**Calculated electron affinity and ionisation energy of single layers**

We calculated the electron affinity and ionisation energy of 11 single layers with PBE0@PBE, using GPAW 26.7.0, and collect the results here. Structure relaxation had been done separately, with PBEsol.

```
crystal      electron affinity (eV)  ionisation energy (eV)
AlN                             1.8                     6.6
Sb2Se3                          3.8                     5.7
Al6Se5S                         3.4                     6.8
AlBN2                           1.3                     6.7
Ga5In3Se8                       3.4                     6.7
WMoSe4                          3.0                     5.7
BiCl3                           3.7                     8.7
Pb4TeSe3                        2.9                     4.9
Bi3SbSe6                        4.5                     6.4
In12TeSe10S                     3.6                     6.7
WO2                             4.2                     7.0
```

The ionisation energy and the electron affinity do not show any clear connection across these crystals. The electron affinity spans from 1.3 eV for AlBN2 to 4.5 eV for Bi3SbSe6. With almost equal ionisation energy (6.6 eV for AlN, 6.7 eV for Ga5In3Se8), these two still differ clearly in electron affinity: 1.8 eV against 3.4 eV.